**A table of phonon-limited resistivity at 300 K and density for crystals of space group Fm-3m**

I ran r2SCAN calculations in the unnamed plane-wave code for 14 crystals of space group Fm-3m, and the table below gives the phonon-limited resistivity at 300 K and density that came out of them.

| crystal | resistivity from phonons at 300 K (μΩ cm) | density (g/cm³) |
|---|---|---|
| Ba2HfTaO6 | 17 | 8.59 |
| CaMg3 | 12 | 1.81 |
| Ta3W | 10 | 17.36 |
| GaCu7 | 4 | 9.05 |
| AlPd7 | 18 | 10.89 |
| AlRu7 | 19 | 11.21 |
| In2Ni6C | 19 | 9.28 |
| YMg3 | 14 | 2.75 |
| Ba2ZrTaO6 | 16 | 7.47 |
| Sc6In2O | 64 | 4.74 |
| Cu7Si | 6 | 8.53 |
| Mg2Sc6O | 70 | 2.95 |
| AlIr7 | 9 | 20.21 |
| InPt7 | 16 | 19.56 |

No crystal in the table has a density above that of AlIr7, which is 20.21 g/cm³, or below that of CaMg3, which is 1.81 g/cm³. Between the phonon-limited resistivity at 300 K and the density I can see no clear relation in this table. If you separate out the 3 crystals that contain magnesium, their mean density is 2.50 g/cm³, against 11.54 g/cm³ for the remaining ones.